Crystals that contain lanthanum: calculated volume per atom and density

The table gives the volume per atom and density calculated for 15 crystals that contain lanthanum. The calculations were performed with UPET at the PET-OMAD-S+D3(BJ) level. Unlike the other columns, the mean atomic mass is determined by the composition alone and was not calculated.

| crystal | structure | mean atomic mass (u) | volume per atom (Å³) | density (g/cm³) |
|---|---|---|---|---|
| LaOF | R-3m | 57.97 | 16.0 | 6.004 |
| LaSc2GaO6 | R3 | 39.45 | 11.9 | 5.527 |
| Ba2LaNbO6 | C2/m | 60.25 | 15.7 | 6.362 |
| KLaTi2O6 | Fm-3m | 36.97 | 11.6 | 5.312 |
| LaAlO3 | Imma | 42.78 | 10.7 | 6.612 |
| KLaMgMoO6 | F-43m | 39.43 | 12.1 | 5.427 |
| Cs2NaLaBr2Cl4 | P4/mmm | 72.93 | 34.8 | 3.477 |
| LaLuAl2O6 | P4/mmm | 46.38 | 10.2 | 7.564 |
| KLaTi2O6 | P4/mmm | 36.97 | 11.6 | 5.301 |
| KLaTi2O6 | Amm2 | 36.97 | 11.7 | 5.263 |
| La2Ti2O7 | Fd-3m | 44.14 | 12.6 | 5.816 |
| LaOF | half-Heusler | 57.97 | 15.8 | 6.096 |
| La3ScO6 | R3 | 55.77 | 16.9 | 5.475 |
| LaYO3 | P3m1 | 55.16 | 14.5 | 6.303 |
| KLaMgWO6 | F-43m | 48.21 | 12.2 | 6.588 |

The smallest volume per atom is obtained for LaLuAl2O6, with 10.2 Å³, and the largest for Cs2NaLaBr2Cl4, with 34.8 Å³. Crystals with a larger volume per atom tend to have a higher mean atomic mass as well. Contrary to this tendency, KLaMgMoO6 has a larger volume per atom than LaLuAl2O6 (12.1 Å³ against 10.2 Å³), while its mean atomic mass is lower (39.43 u against 46.38 u).